In this example we look at 16 crystals of space group Fmm2. For each of them the table gives the minimum optical phonon frequency, maximum zone-centre phonon frequency without LO shift, longitudinal speed of sound and transverse speed of sound, all calculated with PET-OMat-S using UPET 0.3.1.

<table>
<tr><th>crystal</th><th>min. optical phonon at Γ (cm⁻¹)</th><th>max. phonon at Γ, no LO shift (cm⁻¹)</th><th>longitudinal speed of sound (km/s)</th><th>transverse speed of sound (km/s)</th></tr>
<tr><td>Ta3NbSi2</td><td>94.03</td><td>415.54</td><td>5.5</td><td>3.04</td></tr>
<tr><td>ZrTa3Si2</td><td>98.90</td><td>399.97</td><td>5.4</td><td>3.06</td></tr>
<tr><td>Ni3IrRu4</td><td>102.91</td><td>257.25</td><td>5.7</td><td>3.00</td></tr>
<tr><td>TiTa3Si2</td><td>106.26</td><td>422.77</td><td>5.5</td><td>3.06</td></tr>
<tr><td>TiTaAl9Mo</td><td>98.44</td><td>391.17</td><td>7.0</td><td>4.23</td></tr>
<tr><td>In8AsN7</td><td>66.59</td><td>516.48</td><td>5.1</td><td>2.68</td></tr>
<tr><td>PtIr7</td><td>84.86</td><td>188.99</td><td>4.6</td><td>2.12</td></tr>
<tr><td>W3Si5Ge</td><td>122.01</td><td>414.96</td><td>6.4</td><td>3.87</td></tr>
<tr><td>HfTa3Si2</td><td>104.51</td><td>398.37</td><td>5.0</td><td>2.86</td></tr>
<tr><td>Si2SnC</td><td>142.11</td><td>678.21</td><td>6.3</td><td>3.55</td></tr>
<tr><td>Nb3W2Mo2</td><td>49.75</td><td>239.34</td><td>5.2</td><td>2.52</td></tr>
<tr><td>TiTaAl9W</td><td>88.59</td><td>392.14</td><td>6.5</td><td>3.91</td></tr>
<tr><td>MnFe2NiB2</td><td>91.46</td><td>531.93</td><td>7.2</td><td>4.03</td></tr>
<tr><td>TaW3Mo</td><td>73.88</td><td>225.19</td><td>5.0</td><td>2.58</td></tr>
<tr><td>Ni3W4</td><td>44.05</td><td>256.49</td><td>4.7</td><td>2.25</td></tr>
<tr><td>Al2Ga2Sb3As</td><td>63.39</td><td>326.80</td><td>4.4</td><td>2.58</td></tr>
</table>

The longitudinal speed of sound and the transverse speed of sound generally go up together here: where the longitudinal speed of sound is higher, the transverse speed of sound is usually higher too. An exception can be found in Ni3IrRu4 and ZrTa3Si2. With 5.7 km/s, Ni3IrRu4 has a higher longitudinal speed of sound than ZrTa3Si2 with 5.4 km/s, yet its transverse speed of sound (3.00 km/s) is lower than the transverse speed of sound of ZrTa3Si2 (3.06 km/s).

If we sort the table by longitudinal speed of sound, MnFe2NiB2 comes out on top with 7.2 km/s, and Al2Ga2Sb3As sits at the bottom with 4.4 km/s. The series TiTa3Si2 5.5 km/s, ZrTa3Si2 5.4 km/s, HfTa3Si2 5.0 km/s replaces one element by the next one down its group, and the longitudinal speed of sound decreases with each replacement.

These results do not tell us whether all of the crystals can really be made. Some of them have so far appeared only in calculations.